## Maximum gap near the Fermi level and defect formation energy calculated for hydrogen interstitials in crystals that contain phosphorus

For 10 hydrogen interstitials in crystals that contain phosphorus, the maximum gap near the Fermi level and defect formation energy were calculated with PBE, using Quantum ESPRESSO. The results are given in the table below.

```
crystal      crystal structure                                                                       defect  max. gap near the Fermi level (eV)  defect formation energy (eV)
Ga2AsP                   P-4m2      H interstitial, +1% biaxial strain in the (001) plane, cell of 33 atoms                                 0.7                          1.66
Ga3InP4                    R3m                                             H interstitial, cell of 33 atoms                                 0.9                          1.82
GaInAsP                    R3m  H interstitial, −0.75% biaxial strain in the (0001) plane, cell of 29 atoms                                 0.2                          1.58
Al2GaAs2P                   Pm                                             H interstitial, cell of 25 atoms                                 0.9                          1.66
Al5BP6                      Cm                                             H interstitial, cell of 37 atoms                                 0.4                          0.23
Al2Ga3As3P2                R3m                                             H interstitial, cell of 31 atoms                                 1.0                          1.80
Al3Ga3As2P4               Pmm2                                             H interstitial, cell of 25 atoms                                 1.0                          1.73
InP                zinc blende                                             H interstitial, cell of 33 atoms                                 0.5                          1.68
CaGa2P2               P6_3/mmc                                             H interstitial, cell of 31 atoms                                 0.2                          1.53
GaP                zinc blende                                             H interstitial, cell of 33 atoms                                 1.0                          2.00
```

In most cases, a higher defect formation energy goes together with a larger maximum gap near the Fermi level. Comparing the H interstitial in Ga3InP4 with the H interstitial in Al3Ga3As2P4 shows an exception. The defect formation energy of the H interstitial in Ga3InP4 is higher (1.82 eV against 1.73 eV), while its maximum gap near the Fermi level is smaller (0.9 eV against 1.0 eV). At the upper end of the defect formation energy values is the H interstitial in GaP, with 2.00 eV. At the lower end is the H interstitial in Al5BP6, with 0.23 eV.